Computed formation energy, volume per atom and lattice parameter c for crystals of space group I-4m2 that contain tellurium

Using AM05 in VASP, we calculated the formation energy, volume per atom and lattice parameter c of 7 crystals of space group I-4m2 that contain tellurium, and the results are listed below.

| crystal | formation energy (eV/atom) | volume per atom (Å³) | c (Å) |
|---|---|---|---|
| GeSb2Te4 | -0.01 | 30.9 | 11.92 |
| GeBi2Te4 | -0.06 | 32.7 | 12.10 |
| GeSb2Te2Se2 | -0.06 | 28.7 | 11.83 |
| GeBi2Te2Se2 | -0.11 | 30.4 | 12.00 |
| SnBi2Te4 | -0.14 | 34.5 | 12.40 |
| PbBi2Te4 | -0.15 | 35.6 | 12.58 |
| Sc2GeTe2Se2 | -0.96 | 25.7 | 11.45 |

The table spans lattice parameter c values from 11.45 Å for Sc2GeTe2Se2 up to 12.58 Å for PbBi2Te4. On the whole, volume per atom and lattice parameter c go together here: where the volume per atom is larger, the lattice parameter c is usually larger too. Exceptions exist. For GeSb2Te4, the volume per atom is 30.9 Å³ and the lattice parameter c 11.92 Å, for GeBi2Te2Se2 they are 30.4 Å³ and 12.00 Å, so the volume per atom of GeSb2Te4 is larger while its lattice parameter c is smaller. The 4 crystals that contain bismuth have a mean lattice parameter c of 12.27 Å. The rest average 11.73 Å.

Not every crystal here is necessarily makeable, and these calculations cannot settle that. Some exist only on paper.